Volume per atom and minimum direct gap of crystals that contain boron

We calculated the volume per atom and minimum direct gap of 14 crystals that contain boron with r2SCAN, using GPAW. The table collects the results.

```
crystal	volume per atom (Å³)	minimum direct gap (eV)
B3Sb2As (Imm2)	16.5	1.47
ScAl2B5P8 (Cm)	15.0	0.62
CaSnB2O6 (R-3)	11.0	5.20
Ga5BAs6 (P3m1)	21.4	0.19
InBSbAs (R3m)	23.1	0.31
InBAsP (R3m)	19.5	0.33
Ba3BPO7 (P6_3mc)	16.4	3.77
AlB3As4 (P-43m)	16.0	1.12
Al3BSb2As2 (Pmm2)	23.4	0.34
AlB2PN2 (I-4m2)	9.4	1.58
Ga3InB4O12 (R32)	9.5	3.46
LiBO2 (P2_1/c)	9.3	6.25
BaSc2B2O7 (R32)	17.8	4.63
In2B3N5 (Imm2)	9.0	1.81
```

The volume per atom ranges from 9.0 Å³ for In2B3N5 up to 23.4 Å³ for Al3BSb2As2. Crystals with a larger minimum direct gap mostly have a smaller volume per atom. CaSnB2O6 and In2B3N5 go against this. CaSnB2O6 has the larger minimum direct gap, 5.20 eV to 1.81 eV, while its volume per atom of 11.0 Å³ is larger than the 9.0 Å³ of In2B3N5. A further exception is BaSc2B2O7 compared with ScAl2B5P8. By minimum direct gap, BaSc2B2O7 comes out ahead with 4.63 eV against 0.62 eV. Its volume per atom is nonetheless larger, 17.8 Å³ against 15.0 Å³. Averaged over the 6 crystals that contain arsenic, the volume per atom is 20.0 Å³. Over the remaining ones it is 12.2 Å³.